Elk was used to calculate minimum direct gaps at the PBE level for 6 crystals that contain lithium, and the table reports the values obtained. The geometries are those obtained from an earlier relaxation with PBEsol. Unlike the other quantities, the mean atomic mass requires no calculation of the crystal. It is fixed by the formula.

```
crystal     structure  minimum direct gap (eV)  mean atomic mass (u)
Li3Bi        P6_3/mmc                     0.92                  57.4
Li2HfPbSe4       Pmm2                     0.62                  89.4
LiBr         wurtzite                     5.01                  43.4
LiBr        CsCl type                     3.82                  43.4
LiF          wurtzite                     7.77                  13.0
Li3As        P6_3/mmc                     1.86                  23.9
```

Of all entries, LiF has the largest minimum direct gap, 7.77 eV, and Li2HfPbSe4 the smallest, 0.62 eV. A larger minimum direct gap is mostly accompanied by a lower mean atomic mass. The tendency does not hold for LiBr (wurtzite) compared with Li3As. Although the minimum direct gap of LiBr (wurtzite) is larger (5.01 eV against 1.86 eV), its mean atomic mass, 43.4 u, is higher than the 23.9 u of Li3As.